Median optical transition energy and mean nearest-neighbour distance of crystals that contain beryllium

Listed are 9 crystals that contain beryllium with their median optical transition energy and mean nearest-neighbour distance, as calculated with r2SCAN in VASP.

| crystal | median optical transition energy (eV) | mean nearest-neighbour distance (Å) |
|---|---|---|
| Zn3Be2TeS4 (R3m) | 6.7 | 2.2688 |
| BeGeP2 (I-42d) | 5.0 | 2.2117 |
| BeO (P4_2/mnm) | 15.2 | 1.6143 |
| Be4SO3 (Imma) | 10.9 | 1.6909 |
| Mg3BeGe4P8 (C2) | 4.7 | 2.3310 |
| ZnBeSi2As4 (I-42m) | 4.5 | 2.2995 |
| ZnBeSn2As4 (I-42m) | 3.8 | 2.3895 |
| Be8S7O (Imm2) | 8.1 | 1.9568 |
| MgBe3Ge4P8 (C2) | 4.9 | 2.2343 |

The median optical transition energy is highest for BeO, at 15.2 eV, and lowest for ZnBeSn2As4, at 3.8 eV. Where the median optical transition energy is higher, the mean nearest-neighbour distance is mostly smaller. Against this tendency, Zn3Be2TeS4 has a higher median optical transition energy than BeGeP2 (6.7 eV against 5.0 eV) and still a larger mean nearest-neighbour distance (2.2688 Å against 2.2117 Å).